### Crystals of space group Fm-3m: minimum direct gap, lattice parameter a, density and effective hole mass

Below are the minimum direct gap, lattice parameter a, density and effective hole mass for 6 crystals of space group Fm-3m. All values were calculated with LAK using VASP 6.6.1.

```
crystal     minimum direct gap (eV)  a (Å)  density (g/cm³)  hole mass (mₑ)
Ca2ZrPbO6                       3.3   8.37             5.38             1.4
Sr2HfPbO6                       3.0   8.39             7.39             1.3
La2ScBiO6                       0.7   8.59             6.58             0.6
Cs2AgSbCl6                      2.9  10.79             3.74             0.4
Cs2AgSbBr6                      2.4  11.36             4.41             0.4
Cs2AgSbI6                       1.7  12.21             4.58             0.3
```

On the whole, the lattice parameter a is smaller where the minimum direct gap is larger. Against this tendency, Cs2AgSbBr6 has a larger minimum direct gap than La2ScBiO6 (2.4 eV against 0.7 eV) and still a larger lattice parameter a (11.36 Å against 8.59 Å). Of all the crystals listed, Ca2ZrPbO6 has the largest minimum direct gap (3.3 eV) and La2ScBiO6 the smallest (0.7 eV).